Each row below is one of 12 films with (11-20) faces, with its surface energy and mean nearest-neighbour distance as calculated by VASP using PBEsol.

| crystal | crystal structure | film | surface energy (J/m²) | mean nearest-neighbour distance (Å) |
|---|---|---|---|---|
| Ag(11-20) | hcp | 8.6 Å | 1.170 | 2.7730 |
| Y2CoAgSb2(11-20) | R3m | 9.1 Å | 1.198 | 2.6491 |
| PdTe2(11-20) | CdI2 type | 8.1 Å | 0.759 | 2.6414 |
| SbAs(11-20) | R3m | 10.1 Å | 0.519 | 2.6408 |
| CoCu(11-20) | R-3m | 6.1 Å | 2.310 | 2.3678 |
| ZrHfN2(11-20) | P-6m2 | 9.4 Å | 2.826 | 2.1693 |
| ScAlN2(11-20) | R-3m | 4.5 Å | 3.111 | 2.0140 |
| Nb2CN(11-20) | P3m1 | 6.5 Å | 1.719 | 1.9797 |
| NaNbO3(11-20) | R3c | 8.2 Å | 1.052 | 1.9483 |
| MgZnO2(11-20) | P3m1 | 6.5 Å | 1.240 | 1.9088 |
| KBrO3(11-20) | R3m | 8.9 Å | 0.167 | 1.8973 |
| MgGeO3(11-20) | R-3 | 7.4 Å | 1.479 | 1.8776 |

In this table, surface energy and mean nearest-neighbour distance do not appear to be related in any clear way. If you sort by mean nearest-neighbour distance, Ag(11-20) comes out on top with 2.7730 Å, while MgGeO3(11-20) sits at the bottom with 1.8776 Å.